# Calculated outward shift of the neighbours, maximum gap near the Fermi level and maximum shift of a host atom of point defects in crystals that contain sulfur

Below are the outward shift of the neighbours, maximum gap near the Fermi level and maximum shift of a host atom of 12 point defects in crystals that contain sulfur. All values come from calculations with r2SCAN+D3(BJ) in VASP 6.6.1.

```
crystal,crystal structure,defect,mean outward shift of neighbours (Å),max. gap near the Fermi level (eV),max. shift of a host atom (Å)
ZrHf2Se3S3,P3m1,"Hf vacancy (site 2 of 2), cell of 35 atoms",0.23,0.75,1.114
BiSCl,Pnma,"Bi vacancy, cell of 23 atoms",-0.51,0.75,2.299
Zr2HfS6,P-3m1,"Hf-on-Zr antisite, cell of 36 atoms",-0.02,1.19,0.024
HfTiS4,P-3m1,"Hf vacancy, cell of 23 atoms",0.25,0.78,1.285
ZnIn2S4,R3m,"Zn-on-In antisite (4-fold site), cell of 28 atoms",-0.14,1.46,0.203
HfSn2SeS5,P3m1,"S vacancy (site 2 of 5), cell of 35 atoms",0.01,0.89,0.676
HfSnS4,P3m1,"Hf vacancy, cell of 23 atoms",0.06,1.52,0.985
GaInS2,P6_3mc,"Ga-on-In antisite, cell of 32 atoms",-0.15,1.52,0.173
Hf2TiS6,C2/m,"Ti-on-Hf antisite, cell of 27 atoms",-0.08,0.69,0.080
Mo4Te3S5,Cm,"Te-on-S antisite (site 5 of 5), cell of 24 atoms",0.08,0.82,0.150
WS2,P6_3/mmc,"S vacancy, cell of 23 atoms",-0.04,0.51,0.049
Mo2Se3S,P3m1,"Se-on-S antisite, cell of 24 atoms",0.03,0.90,0.029
```

Across this set, the maximum shift of a host atom does not follow the maximum gap near the Fermi level in any clear way.